## Films that contain yttrium: work function and density of states near the Fermi level

The table lists the work function and density of states near the Fermi level of 12 films that contain yttrium, calculated with PBEsol in VASP 6.6.1.

```
crystal          crystal structure                    film  work function (eV)  DOS within 0.2 eV of the Fermi level (states/eV per atom)
Lu3Y2(0001)                      –  13 Å, Y at the surface                 3.4                                                       2.16
YVAl6(100)                    I4mm                  10.0 Å                 4.1                                                       0.54
YSc(11-20)                 WC type                   6.9 Å                 3.0                                                       1.85
YCu2Si2(100)                     –  8 Å, Cu at the surface                 4.2                                                       0.45
YB12(001)                    Fm-3m                   7.5 Å                 5.3                                                       0.31
YScC(11-20)                      –  7 Å, Sc at the surface                 2.9                                                       1.05
YMgAu2(110)                      –   9 Å, Y at the surface                 3.0                                                       0.56
Y2SnSb3(001)                     –   9 Å, Y at the surface                 4.2                                                       0.32
GdY2P3(001)                      –   8 Å, Y at the surface                 3.9                                                       0.09
YB2(11-20)                  P6/mmm                   9.8 Å                 3.0                                                       0.48
Cs5Na2Y7(10-10)                  –  8 Å, Na at the surface                 2.2                                                       1.54
Cs5Rb2Y7(10-10)                  –  8 Å, Rb at the surface                 2.3                                                       1.67
```

For most crystals in the table, a larger work function is accompanied by a lower density of states near the Fermi level. Against this tendency, the density of states near the Fermi level of Lu3Y2(0001) (2.16 states/eV per atom) is higher than that of YScC(11-20) (1.05 states/eV per atom), even though the work function of Lu3Y2(0001) (3.4 eV) is larger than that of YScC(11-20) (2.9 eV). The density of states near the Fermi level ranges from 0.09 states/eV per atom for GdY2P3(001) to 2.16 states/eV per atom for Lu3Y2(0001).